The table lists Poisson's ratio and transverse speed of sound for 12 crystals that contain oxygen, calculated with MACE-MPA-0+D3(BJ) in MACE 0.3.16. Atomic masses were taken from the formulas. They are not calculation output.

<table>
<tr><th>crystal</th><th>structure</th><th>mean atomic mass (u)</th><th>Poisson's ratio</th><th>transverse speed of sound (km/s)</th></tr>
<tr><td>TeSe3O12</td><td>P-1</td><td>34.78</td><td>0.2092</td><td>3.7</td></tr>
<tr><td>Y6TaNbO14</td><td>C2/m</td><td>46.88</td><td>0.2712</td><td>3.9</td></tr>
<tr><td>ScAl2GaO6</td><td>R3</td><td>26.46</td><td>0.2889</td><td>4.8</td></tr>
<tr><td>Mg3ZnSi2Sn2O12</td><td>R3</td><td>31.19</td><td>0.2961</td><td>3.9</td></tr>
<tr><td>GaSiO3</td><td>P-31m</td><td>29.16</td><td>0.3049</td><td>4.0</td></tr>
<tr><td>AlIn3O6</td><td>Cm</td><td>46.74</td><td>0.3219</td><td>2.8</td></tr>
<tr><td>ScTaNbAlO8</td><td>Cm</td><td>39.48</td><td>0.3345</td><td>3.5</td></tr>
<tr><td>ScZnInO4</td><td>R3m</td><td>41.31</td><td>0.3420</td><td>3.0</td></tr>
<tr><td>MgZn2GaInO6</td><td>Pm</td><td>39.60</td><td>0.3595</td><td>2.8</td></tr>
<tr><td>GdGaO3</td><td>R3c</td><td>54.99</td><td>0.3612</td><td>2.3</td></tr>
<tr><td>Mg2Zn3CdO6</td><td>Cm</td><td>37.76</td><td>0.3717</td><td>2.6</td></tr>
<tr><td>ScInCu2O4</td><td>P-31m</td><td>43.86</td><td>0.3811</td><td>2.5</td></tr>
</table>

- In most pairs of crystals, the one with the higher Poisson's ratio has the lower transverse speed of sound.
- GaSiO3 and TeSe3O12 go against this tendency. GaSiO3 has the higher Poisson's ratio (0.3049 against 0.2092), yet its transverse speed of sound is higher: 4.0 km/s against 3.7 km/s.
- For the 4 crystals that contain indium, the mean Poisson's ratio comes to 0.3511. The other crystals give 0.3047.